Table of band gaps for crystals that contain gallium

Listed here are 11 crystals that contain gallium with their band gaps, as calculated with PBE in GPAW. The structures used here had been relaxed beforehand with PBEsol, not with the method of the calculations themselves. Unlike the other columns, the mean atomic mass comes from the formula and not from any calculation.

```
crystal              band gap (eV)  mean atomic mass (u)
Ga3InSb4 (P3m1)               0.00                   101
Mn3Ga2Co6Ge (P-3m1)           0.00                    61
NbGaC2 (P-3m1)                0.00                    47
ScGaCu2Se4 (I-4)              1.03                    70
YGa2BN4 (Cm)                  1.17                    37
Ga5As2P3 (Imm2)               1.27                    59
AlGaInN3 (Cm)                 1.33                    42
GaInBi2O6 (P-6m2)             1.34                    70
ScGaN2 (Pmc2_1)               2.55                    36
GaAlN2 (Cm)                   2.98                    31
Na2Ga2Si3GeO12 (P1)           3.88                    27
```

A larger band gap mostly goes with a lower mean atomic mass in this table. The tendency does not hold for GaInBi2O6 and NbGaC2: with 1.34 eV the band gap of GaInBi2O6 is larger than the 0.00 eV of NbGaC2, while the mean atomic mass of GaInBi2O6, 70 u, is higher than that of NbGaC2, 47 u.